This table holds the densities of states near the Fermi level that I calculated for 6 crystals of four elements. The calculations were done with HLE17 in VASP 6.6.1. Before these calculations, I had relaxed the crystal structures with r2SCAN. The column with the mean atomic mass comes from the formulas, not from the calculations.

```
crystal,DOS within 0.2 eV of the Fermi level (states/eV per atom),mean atomic mass (u)
Ti2VMoSi4 (Pmm2),0.67,44.4
Ti2NbMoSi4 (Pmm2),0.65,49.6
CdCuGe2P4 (I-4),0.54,55.6
CdGe2SnP4 (I-4),0.29,62.5
Al3Sb2As4P (Imm2),0.25,65.5
ZnBePb2As4 (I-42m),0.05,98.6
```

The highest density of states near the Fermi level in the table belongs to Ti2VMoSi4 (0.67 states/eV per atom), the lowest to ZnBePb2As4 (0.05 states/eV per atom). Without a single exception, the sequence by density of states near the Fermi level is the sequence by mean atomic mass turned around.